# Point defects in crystals that contain hafnium and their calculated change in volume per atom, density of states near the Fermi level and distance to the site's neighbours

We calculated the change in volume per atom, density of states near the Fermi level and distance to the site's neighbours of 11 point defects in crystals that contain hafnium with PBEsol, using the unnamed plane-wave code, and the results are collected in the following table.

```
crystal	crystal structure	defect	change in volume (%)	DOS within 0.4 eV of the Fermi level (states/eV per atom)	mean distance to neighbours (Å)
HfFe2	cubic Laves	Ta-doped, cell of 24 atoms	-0.852	0.923	2.86
Y4HfN5	I4/m	S-doped, cell of 30 atoms	2.966	0.165	2.57
Hf3Si2	P4/mbm	8.33% Nb	-1.195	0.612	2.70
Hf4BiAsP2	P-6m2	Ti-doped, cell of 32 atoms	-0.700	0.300	2.45
Zr2Hf2TiN5	R3m	Sn-doped, cell of 40 atoms	0.975	0.340	2.24
HfTiNbN3	Imm2	As-doped, cell of 30 atoms	4.684	0.384	2.44
HfWGeC	R3m	N-doped, cell of 28 atoms	-0.216	0.425	2.19
HfTiSi4	F222	Ta-doped, cell of 36 atoms	-0.923	0.314	2.69
HfNb3Mo2N6	P3m1	W-doped, cell of 48 atoms	0.056	0.394	2.14
HfTiSi2Ge2	F222	Zr-doped, cell of 36 atoms	1.161	0.349	2.82
Hf2Ti3C2N3	R3m	W-doped, cell of 40 atoms	-0.877	0.325	2.20
```

Of all entries, Ta-doped HfFe2 shows the highest density of states near the Fermi level, 0.923 states/eV per atom, and S-doped Y4HfN5 the lowest, 0.165 states/eV per atom. Within this set, the density of states near the Fermi level does not vary in any consistent way with the change in volume per atom.